# Computed formation energy, shear modulus and lattice parameter a for crystals of space group P6_222

The table below lists the formation energy, shear modulus and lattice parameter a of 8 crystals of space group P6_222, which I calculated with PBE in VASP 6.6.1. The mean atomic mass follows from the formula alone and is not a result of the calculations.

```
crystal  formation energy (eV/atom)  mean atomic mass (u)  shear modulus (GPa)  a (Å)
SiO2                        −2.8001                    20                29.62  5.107
TiO2                        −3.0345                    27                14.22  5.756
VSi2                        −0.4858                    36               148.48  4.567
MoSi2                       −0.4658                    51               149.55  4.614
WSi2                        −0.2690                    80               147.54  4.615
WSn2                         0.5191                   140                65.79  5.248
MoPb2                        0.7244                   170                37.83  5.555
WPb2                         1.0894                   199                30.30  5.572
```

There is a general tendency for the shear modulus to be lower when the lattice parameter a is larger. The tendency does not hold for MoPb2 and SiO2. The lattice parameter a of MoPb2 is larger (5.555 Å, against 5.107 Å for SiO2). Its shear modulus is higher (37.83 GPa, against 29.62 GPa). The mean shear modulus is 118.80 GPa among the 4 crystals that contain silicon and 37.04 GPa among the others.